For this table we took 10 crystals that contain sulfur and ran Stillinger-Weber calculations in LAMMPS to get their density and mean nearest-neighbour distance. We did not compute the mean atomic mass. We just read it off the chemical formula.

| crystal | density (g/cm³) | mean atomic mass (u) | mean nearest-neighbour distance (Å) |
|---|---|---|---|
| Zn8SeS7 (Pm) | 4.2 | 51.7 | 2.35 |
| Zn2SeS (I-42m) | 4.7 | 60.4 | 2.39 |
| ZnCd3S4 (Amm2) | 4.7 | 66.4 | 2.44 |
| Zn2HgS3 (Imm2) | 5.5 | 71.3 | 2.37 |
| Zn2CdHgS4 (P-42m) | 5.3 | 71.5 | 2.40 |
| CdS (P3m1) | 4.8 | 72.2 | 2.53 |
| Cd2HgSeS2 (I-4m2) | 6.1 | 94.8 | 2.55 |
| Cd5Te4S (R3m) | 5.7 | 110.5 | 2.71 |
| Cd3HgTe3S (Imm2) | 6.3 | 119.1 | 2.66 |
| Cd4Hg4Te6SeS (Pmm2) | 6.9 | 133.0 | 2.68 |

Looking down the mean nearest-neighbour distance column, Cd5Te4S came out on top with 2.71 Å, while Zn8SeS7 was at the other end with 2.35 Å. There was a rough trend: a larger mean nearest-neighbour distance tended to come with a higher mean atomic mass. One exception was Zn2SeS against Zn2HgS3. Zn2SeS had the larger mean nearest-neighbour distance (2.39 Å against 2.37 Å), yet its mean atomic mass was lower, 60.4 u against 71.3 u.